### Shear modulus, formation energy, elastic constant C12 and transverse speed of sound across crystals that contain nitrogen

This table holds shear modulus, formation energy, elastic constant C12 and transverse speed of sound for 13 crystals that contain nitrogen. The values come from MACE-MPA-0 calculations in MACE.

| crystal | shear modulus (GPa) | formation energy (eV/atom) | C12 (GPa) | transverse speed of sound (km/s) |
|---|---|---|---|---|
| HgSiBiN (P3m1) | 12.5 | 0.442 | 47 | 1.2 |
| InPb2N (P6_3/mmc) | 10.5 | 0.370 | 30 | 1.1 |
| CdCN2 (R-3m) | 23.2 | -0.011 | 62 | 2.2 |
| ZrIn3N4 (Pm-3m) | 69.6 | -0.115 | 120 | 3.0 |
| Nb2W3C2N3 (P-6m2) | 113.0 | -0.328 | 255 | 3.0 |
| Nb2WCN2 (P-6m2) | 109.9 | -0.532 | 206 | 3.2 |
| TiTaWN3 (P-6) | 65.0 | -0.878 | 287 | 2.3 |
| ZrCrN2 (R-3m) | 104.5 | -1.003 | 154 | 3.9 |
| ScAlGaN3 (P3m1) | 113.2 | -1.042 | 150 | 4.7 |
| TiCrN2 (P4/mmm) | 87.0 | -1.077 | 174 | 3.8 |
| TiNbN2 (P-3m1) | 158.7 | -1.279 | 205 | 4.9 |
| Sc4GaN5 (I4/m) | 131.7 | -1.537 | 119 | 5.3 |
| Ti4VN5 (R-3m) | 143.2 | -1.622 | 134 | 5.1 |

Where the formation energy is higher, the transverse speed of sound is mostly lower. ZrIn3N4 runs against this: its formation energy is higher than that of TiTaWN3 (-0.115 eV/atom against -0.878 eV/atom), but its transverse speed of sound is higher (3.0 km/s against 2.3 km/s).